## Table of lattice parameter c and density for crystals with the wurtzite structure

The table below lists the lattice parameter c and density of 12 crystals with the wurtzite structure, which I calculated with SCAN in GPAW 26.7.0.

| crystal | c (Å) | density (g/cm³) |
|---|---|---|
| BN | 4.2000 | 3.516 |
| MgTe | 7.4514 | 3.743 |
| SiGe | 6.4509 | 3.931 |
| GaP | 6.3629 | 4.074 |
| CdS | 6.7453 | 4.775 |
| AgI | 7.5802 | 5.516 |
| InSb | 7.5518 | 5.720 |
| GaN | 5.2264 | 5.945 |
| CdO | 5.6357 | 6.609 |
| SnC | 5.8266 | 6.801 |
| InN | 5.7109 | 6.917 |
| HgTe | 7.5281 | 7.979 |

The density ranges from 3.516 g/cm³ for BN to 7.979 g/cm³ for HgTe. Knowing the lattice parameter c of a crystal in this set tells me little about its density.